Here are 14 crystals that contain calcium. For each I give the band gap and density as I calculated them at the PBEsol level with VASP.

```
crystal        structure  band gap (eV)  density (g/cm³)
BaCaTa2O6          Fm-3m           0.00            8.014
CaAuAs      half-Heusler           0.00            7.588
CaCuAs            P4/nmm           0.00            5.229
Ca3HfAs2C          P-6m2           0.00            4.663
CaGa                Cmcm           0.00            3.676
CaMg14Zr           P-6m2           0.00            2.100
Ca2LaPC             P4mm           0.00            3.544
Ca2Ge               Pnma           0.20            3.134
CaTaVO6            F-43m           0.61            5.500
Ca8BiAs3O2          Amm2           1.07            4.020
CaSn2PbO6           Amm2           1.74            7.332
Ca3MnO4            Pm-3m           2.10            3.876
BaCaZrSnO6         F-43m           3.93            5.763
Cs2CaCl4          I4/mmm           5.13            3.075
```

- I get the highest density for BaCaTa2O6 (8.014 g/cm³) and the lowest density for CaMg14Zr (2.100 g/cm³).
- There is no pattern I can make out linking density to band gap for these crystals.
- Split by whether they contain oxygen, the crystals give mean densities of 5.751 g/cm³ (those 6) and 4.126 g/cm³ (the rest).
- I find almost equal densities for Ca2Ge and Cs2CaCl4, 3.134 g/cm³ and 3.075 g/cm³, yet the band gap is 0.20 eV for one and 5.13 eV for the other.

Calculations of this kind do not tell us whether all of these crystals can actually be made, and some of them exist only on paper.